The table below covers 16 crystals of three elements. Its columns give the density of states near the Fermi level and mean nearest-neighbour distance. None of these values was measured. They come from PBEsol calculations in VASP 6.6.1. The mean atomic mass is listed for comparison. It is worked out from the formula alone.

| crystal | structure | DOS within 0.2 eV of the Fermi level (states/eV per atom) | mean atomic mass (u) | mean nearest-neighbour distance (Å) |
|---|---|---|---|---|
| HfTi3N4 | C2/m | 0.4 | 47.26 | 2.098 |
| NbVSi2 | R-3m | 0.8 | 50.00 | 2.452 |
| CuPbH3 | cubic perovskite | 0.2 | 54.75 | 2.006 |
| Mg3Cu3As4 | P-43m | 0.5 | 56.32 | 2.489 |
| TaNbSi4 | F222 | 0.3 | 64.37 | 2.542 |
| AlBSb2 | R3m | 0.1 | 70.33 | 2.386 |
| Ta2Nb3N5 | P-6m2 | 0.1 | 71.07 | 2.213 |
| TiPtSi2 | P2_1/m | 0.3 | 74.78 | 2.462 |
| Ni3SiSn3 | Cm | 0.4 | 80.04 | 2.486 |
| LiPtGe2 | Pnnm | 0.3 | 86.82 | 2.495 |
| Pd2SiSn | Pmn2_1 | 0.2 | 89.91 | 2.527 |
| Ta2W3N5 | Cm | 0.4 | 98.35 | 2.182 |
| MgCuBi | P4/nmm | 0.2 | 98.94 | 2.778 |
| VMoTe4 | P2/m | 0.6 | 109.55 | 2.677 |
| NdIrGe3 | I4mm | 1.2 | 110.87 | 2.561 |
| InSnTe2 | P4/mmm | 0.4 | 122.18 | 3.109 |

Compare the mean nearest-neighbour distance with the mean atomic mass. On the whole, a larger mean nearest-neighbour distance comes with a higher mean atomic mass. Take TaNbSi4 and Ta2W3N5. The mean nearest-neighbour distance of TaNbSi4 is larger, 2.542 Å against 2.182 Å. But its mean atomic mass is lower, 64.37 u against 98.35 u.

Of all crystals here, InSnTe2 has the largest mean nearest-neighbour distance: 3.109 Å. CuPbH3 has the smallest mean nearest-neighbour distance: 2.006 Å. The mean nearest-neighbour distance of Mg3Cu3As4 is 2.489 Å, that of LiPtGe2 is 2.495 Å. These are close. Yet the mean atomic mass is 56.32 u for Mg3Cu3As4 and 86.82 u for LiPtGe2.